Table of mean nearest-neighbour distance and density of states near the Fermi level for crystals of space group P3m1

For 20 crystals of space group P3m1 I calculated the mean nearest-neighbour distance and density of states near the Fermi level with PBEsol, using VASP 6.6.1, and collected the results below. The mean atomic mass is simply taken from each formula and isn't part of the calculated results.

| crystal | mean nearest-neighbour distance (Å) | mean atomic mass (u) | DOS within 0.2 eV of the Fermi level (states/eV per atom) |
|---|---|---|---|
| B4AsN3 | 1.6178 | 20.02 | 0.2 |
| AlB2AsP2 | 2.0322 | 30.91 | 0.2 |
| BAsPN | 1.7736 | 32.68 | 0.4 |
| LiNiSeS | 2.3844 | 44.17 | 0.6 |
| Al2GaAs2N | 2.1853 | 47.92 | 0.1 |
| TiRu2MoN4 | 2.0425 | 50.25 | 0.7 |
| FeCo8Ni | 2.4297 | 58.60 | 1.0 |
| Ga2In2AsN3 | 2.0634 | 60.75 | 0.1 |
| NiRu2Mo2Si4 | 2.3847 | 62.79 | 0.7 |
| NiPdSi | 2.3519 | 64.40 | 0.5 |
| Cu4TeSeS2 | 2.2626 | 65.61 | 0.7 |
| MnFeNiPd | 2.3974 | 68.97 | 1.3 |
| Li2Ga2HgAs | 2.6528 | 71.47 | 0.2 |
| TaVWC3 | 2.1409 | 75.29 | 0.5 |
| VMnSbAs | 2.5171 | 75.64 | 0.7 |
| TiPb2C3 | 2.0226 | 83.05 | 0.6 |
| NiPd2WSi2 | 2.5228 | 85.26 | 0.6 |
| Co3Rh3Ru2 | 2.5549 | 85.96 | 1.2 |
| HfCo2Cu | 2.4928 | 89.98 | 0.9 |
| W4MoAs4C | 2.4543 | 114.30 | 0.5 |

Of all the crystals here, B4AsN3 has the smallest mean nearest-neighbour distance, 1.6178 Å, and Li2Ga2HgAs the largest, 2.6528 Å. As a rule, though with exceptions, the mean nearest-neighbour distance is larger where the mean atomic mass is higher. This does not hold for TiPb2C3 and FeCo8Ni, though: the mean atomic mass of TiPb2C3 is higher (83.05 u compared with 58.60 u), yet its mean nearest-neighbour distance is smaller than that of FeCo8Ni (2.0226 Å compared with 2.4297 Å).